### Calculated density of states near the Fermi level and formation energy for crystals that contain antimony

For 14 crystals that contain antimony, density of states near the Fermi level and formation energy were calculated with LDA using SIESTA. The results are listed below.

```
crystal            structure  DOS within 0.2 eV of the Fermi level (states/eV per atom)  formation energy (eV/atom)
CaSbO3      cubic perovskite                                                      0.138                     -2.0699
Li2AuSb                F-43m                                                      0.073                     -0.5649
SrCd2SbP                P3m1                                                      0.029                     -0.5437
SrAg3AuSb2               R3m                                                      0.189                     -0.2937
AgSbPCl                 Amm2                                                      0.195                     -0.2331
AlIn2Sb2As              P3m1                                                      0.037                     -0.1281
ZrZn4Sb2P2            P4/mmm                                                      0.211                     -0.1244
SiSbBr                  P3m1                                                      0.349                     -0.1037
NbBi2SbI2              P-6m2                                                      0.721                     -0.0460
InAu3Sb                 P2/m                                                      0.360                     -0.0022
Cr2SbTe2            P6_3/mmc                                                      0.396                      0.0697
SnSb                 WC type                                                      0.489                      0.1275
Cu3SbTe4               I-42m                                                      0.385                      0.1405
GaSb2As3               I-4m2                                                      0.280                      0.1733
```

Of all entries, NbBi2SbI2 shows the highest density of states near the Fermi level and SrCd2SbP the lowest: 0.721 states/eV per atom against 0.029 states/eV per atom. Crystals with a higher density of states near the Fermi level mostly have a higher formation energy as well. NbBi2SbI2 and GaSb2As3 run against this tendency. NbBi2SbI2 has the higher density of states near the Fermi level, 0.721 states/eV per atom against 0.280 states/eV per atom, yet its formation energy is lower: -0.0460 eV/atom against 0.1733 eV/atom.

These calculations do not show whether all of these crystals can be made. Some exist only on paper.